The table lists the density, mean nearest-neighbour distance and band gap of 11 crystals of space group P2_1/m, calculated with PBE+D3(BJ) in VASP.

```
crystal     density (g/cm³)  mean nearest-neighbour distance (Å)  band gap (eV)
TiReSe4               7.510                                2.509          0.000
HfTeS                 7.139                                2.639          0.000
MoSnSe4               6.504                                2.615          0.000
BiSbSe2Br2            6.243                                2.812          1.236
WSnS4                 5.946                                2.483          0.000
Mo2SeS3               5.666                                2.419          0.707
Sn2TeS3               5.113                                2.615          0.000
ZrHfS4                5.087                                2.542          0.722
ZrSeS                 4.835                                2.590          0.322
MgSnO2                4.625                                2.040          1.689
SbPO4                 4.428                                1.629          3.966
```

Crystals that contain sulfur, 6 in number, show a mean band gap of 0.292 eV, while the others show 1.378 eV. Where the density is higher, the band gap is mostly smaller. An exception is BiSbSe2Br2. With a higher density than Sn2TeS3 (6.243 g/cm³ and 5.113 g/cm³), it has the larger band gap (1.236 eV and 0.000 eV).